Using PBEsol+U as implemented in VASP 6.6.1, the net spin moment per atom and degree of spin polarisation near the Fermi level were calculated for 14 crystals that contain oxygen. The results are shown below. A relaxation with PBEsol preceded these calculations and provided the crystal structures. Whether all of these crystals can be made is not something such calculations reveal. Some have only been studied on paper.

| crystal | structure | net moment per atom (μB) | degree of spin polarisation (%) |
|---|---|---|---|
| VO2 | rutile | 0.333 | 100.00 |
| CrO2 | P4_2/mnm | 0.667 | 100.00 |
| Sr2VCrO6 | P4/mmm | 0.300 | 100.00 |
| V2CdSnO6 | R3 | 0.200 | 100.00 |
| La2CrNiO6 | R-3 | 0.400 | 100.00 |
| Sr2CrO4 | I4/mmm | 0.286 | 99.88 |
| NdFeAsO | P4/nmm | 0.727 | 72.30 |
| BiFeO3 | cubic perovskite | 0.999 | 71.67 |
| VFeO4 | Cmmm | 0.833 | 68.24 |
| SrCoO3 | cubic perovskite | 0.651 | 60.56 |
| RuBiO3 | cubic perovskite | 0.189 | 41.90 |
| TiRuO4 | Cmmm | 0.176 | 35.26 |
| CoPdTeO | R3m | 0.671 | 31.54 |
| Sr2NbRuO6 | P4/mmm | 0.073 | 4.72 |

For this set, the degree of spin polarisation near the Fermi level and the net spin moment per atom appear to be unrelated. The largest net spin moment per atom in the table is that of BiFeO3, at 0.999 μB. At the other end stands Sr2NbRuO6, with 0.073 μB.